## Crystals of space group Cm, minimum direct gap and effective hole mass

For each of 10 crystals of space group Cm, the table gives minimum direct gap and effective hole mass. These are optB88-vdW results obtained with CP2K 2026.2. Structures: relaxed with r2SCAN+D3(BJ) prior to these calculations.

| crystal | minimum direct gap (eV) | hole mass (mₑ) |
|---|---|---|
| W4SeS7 | 1.540 | 0.693 |
| W2Mo3Se7S3 | 1.508 | 0.853 |
| W3Se2S4 | 1.418 | 0.732 |
| ZrHf2Se4S2 | 1.313 | 0.346 |
| W2Mo2Se5S3 | 1.298 | 0.841 |
| W4TeSe6S | 1.296 | 0.897 |
| W2TeSe2S | 1.234 | 0.934 |
| W3MoTe4Se4 | 1.071 | 1.133 |
| Ga5InTe6 | 0.894 | 0.371 |
| Ga3InSe4 | 0.625 | 0.197 |

- The minimum direct gap of W4SeS7, 1.540 eV, is the largest in the table. That of Ga3InSe4, 0.625 eV, is the smallest.
- No clear connection between minimum direct gap and effective hole mass is apparent here.
- Although ZrHf2Se4S2 and W2Mo2Se5S3 are nearly equal in minimum direct gap, at 1.313 eV and 1.298 eV, their effective hole mass differs clearly, at 0.346 mₑ and 0.841 mₑ.
- Of the crystals listed, 7 contain sulfur. Their mean minimum direct gap is 1.372 eV, against 0.863 eV for the others.